Computed volume per atom and shear modulus across crystals of three elements

For 17 crystals of three elements, I calculated volume per atom and shear modulus with MACE-MPA-0 in MACE, and the table collects them.

```json
[
  {"crystal": "TaV3C4", "structure": "Pm-3m", "volume per atom (Å³)": 9.6, "shear modulus (GPa)": 183.69},
  {"crystal": "ZrTi4N5", "structure": "R-3m", "volume per atom (Å³)": 10.1, "shear modulus (GPa)": 149.79},
  {"crystal": "Mn5Ir2Mo", "structure": "Amm2", "volume per atom (Å³)": 12.7, "shear modulus (GPa)": 77.65},
  {"crystal": "Mn2Fe3Co3", "structure": "Pmmm", "volume per atom (Å³)": 11.6, "shear modulus (GPa)": 77.36},
  {"crystal": "NiCu2Ir", "structure": "P3m1", "volume per atom (Å³)": 12.6, "shear modulus (GPa)": 72.33},
  {"crystal": "Mg2BeO3", "structure": "Imm2", "volume per atom (Å³)": 10.4, "shear modulus (GPa)": 64.78},
  {"crystal": "CoNi4Si10", "structure": "R-3m", "volume per atom (Å³)": 13.3, "shear modulus (GPa)": 55.78},
  {"crystal": "Ga4InP5", "structure": "R3m", "volume per atom (Å³)": 22.0, "shear modulus (GPa)": 38.85},
  {"crystal": "Ca3SnSe4", "structure": "Pmmm", "volume per atom (Å³)": 27.1, "shear modulus (GPa)": 27.83},
  {"crystal": "Pb6SeS5", "structure": "P-3m1", "volume per atom (Å³)": 27.7, "shear modulus (GPa)": 24.32},
  {"crystal": "Zr4CoAu", "structure": "I422", "volume per atom (Å³)": 20.0, "shear modulus (GPa)": 24.10},
  {"crystal": "MgZn3Se4", "structure": "Pm", "volume per atom (Å³)": 24.6, "shear modulus (GPa)": 21.71},
  {"crystal": "Ni5CuBi2", "structure": "Amm2", "volume per atom (Å³)": 14.6, "shear modulus (GPa)": 21.60},
  {"crystal": "MnCdTe2", "structure": "P-3m1", "volume per atom (Å³)": 27.1, "shear modulus (GPa)": 11.97},
  {"crystal": "AlInBi2", "structure": "R3m", "volume per atom (Å³)": 36.2, "shear modulus (GPa)": 10.51},
  {"crystal": "Rb2PtBr6", "structure": "Fm-3m", "volume per atom (Å³)": 35.8, "shear modulus (GPa)": 6.34},
  {"crystal": "VHI", "structure": "P6_3/mmc", "volume per atom (Å³)": 23.6, "shear modulus (GPa)": 5.58}
]
```

- In general, a larger volume per atom goes with a lower shear modulus in this table.
- Against the tendency, Ca3SnSe4 and Ni5CuBi2 stand the other way round in shear modulus: Ca3SnSe4 has the larger volume per atom (27.1 Å³ vs. 14.6 Å³), but a shear modulus of 27.83 GPa, which is higher than 21.60 GPa.
- One more exception concerns Pb6SeS5 and VHI. The volume per atom is 27.7 Å³ for Pb6SeS5 and 23.6 Å³ for VHI, so the volume per atom of Pb6SeS5 is larger. Even so, Pb6SeS5 ends up with a shear modulus of 24.32 GPa, which is higher than the 5.58 GPa of VHI.
- TaV3C4 has the highest shear modulus here (183.69 GPa), and VHI the lowest (5.58 GPa).